This table collects distance to the site's neighbours, change in volume per atom and gap between filled and empty levels for 19 point defects in crystals that contain sulfur, each calculated with HSE06 in the unnamed code.

```
crystal      crystal structure                      defect  mean distance to neighbours (Å)  change in volume (%)  gap between filled and empty levels (eV)
Cu3AsS4                 Pmn2_1   N-doped, cell of 32 atoms                           1.9310                  −3.2                                      0.00
PbS                  rock salt                    6.25% Mg                           2.7690                  −1.9                                      0.83
ZnAg2SnS4                I-42m   V-doped, cell of 32 atoms                           2.2328                  −1.9                                      1.41
BaLaAlS4                P2_1/m  Sc-doped, cell of 28 atoms                           2.6866                  −1.5                                      2.71
MgHgS2                      Cm  Cu-doped, cell of 32 atoms                           2.3325                  −1.3                                      1.00
ZnCu2GeS4               Pmn2_1  Si-doped, cell of 32 atoms                           2.1472                  −0.8                                      1.98
Ag2HgSiS4                I-42m  Ga-doped, cell of 32 atoms                           2.5060                  −0.5                                      0.00
MgPb5Se4S2                C2/m  Sb-doped, cell of 48 atoms                           2.9150                  −0.4                                      0.00
PtS                   P4_2/mmc  Pd-doped, cell of 32 atoms                           2.3266                   0.1                                      1.51
Ga2TeS2                 I4_1md  Bi-doped, cell of 40 atoms                           2.7121                   0.1                                      1.57
BaYCuS3                   Cmcm  Zn-doped, cell of 36 atoms                           2.3445                   0.5                                      0.00
MgCd5S6                   P3m1  As-doped, cell of 36 atoms                           2.6033                   0.7                                      0.00
ZnS                   wurtzite  Ti-doped, cell of 36 atoms                           2.4596                   1.1                                      1.65
Ag3AsS4                 Pmn2_1                    12.5% Bi                           2.4602                   1.2                                      1.20
Bi2S3O12                  C2/c   P-doped, cell of 34 atoms                           2.1109                   1.4                                      2.66
Ga2S3                     P6_1  Sb-doped, cell of 30 atoms                           2.6026                   1.9                                      0.50
Cd3Hg2SeS4               I-4m2  Sb-doped, cell of 30 atoms                           2.6412                   2.4                                      0.00
Ag2HgGeTe3S                 Cm  Cl-doped, cell of 32 atoms                           2.9057                   3.0                                      0.00
CuCSN                      R3m  Sb-doped, cell of 32 atoms                           2.0853                   3.3                                      0.00
```

The mean gap between filled and empty levels is 1.68 eV among the 3 crystals that contain zinc and 0.75 eV among the others. Across these crystals, knowing the change in volume per atom says little about the gap between filled and empty levels.